# Crystals that contain antimony: minimum optical phonon frequency, maximum zone-centre phonon frequency without LO shift and band gap

Below are minimum optical phonon frequency, maximum zone-centre phonon frequency without LO shift and band gap for 10 crystals that contain antimony. The values come from PBE calculations run in the unnamed code. Mean atomic masses come from the formulas, not from the calculations.

| crystal | structure | min. optical phonon at Γ (cm⁻¹) | mean atomic mass (u) | max. phonon at Γ, no LO shift (cm⁻¹) | band gap (eV) |
|---|---|---|---|---|---|
| K4VSbO6 | P3 | -113.7 | 35.42 | 832 | 1.80 |
| Li2PbSb2O7 | I4/mmm | 47.8 | 48.05 | 689 | 0.35 |
| BSbP2 | P3m1 | 72.4 | 48.63 | 623 | 0.00 |
| Li4CuAgSb2 | R3m | 45.1 | 55.34 | 365 | 0.38 |
| VPb2SbO6 | Amm2 | -78.8 | 68.31 | 818 | 1.48 |
| InBSbP | R3m | 64.9 | 69.59 | 663 | 0.49 |
| InFe2Co4Sb | R-3m | 78.4 | 73.00 | 235 | 0.00 |
| GaInSbP | P222_1 | 48.9 | 84.32 | 283 | 0.00 |
| Ga5BiSb4 | I-4m2 | 34.6 | 104.46 | 211 | 0.00 |
| ZnSnSb2 | P-4m2 | 42.2 | 106.90 | 187 | 0.00 |

Split the table into the 3 crystals that contain oxygen and the rest. The mean band gap is 1.21 eV in the first group and 0.12 eV in the second. Sorting by band gap brings out a trend. A larger band gap generally means a higher maximum zone-centre phonon frequency without LO shift. Li4CuAgSb2 and Li2PbSb2O7 go against this. Li4CuAgSb2 has the larger band gap (0.38 eV against 0.35 eV), yet its maximum zone-centre phonon frequency without LO shift is lower: 365 cm⁻¹ against 689 cm⁻¹. Phonon frequencies below zero in the table are imaginary ones. Their presence means that this form of the structure is not stable.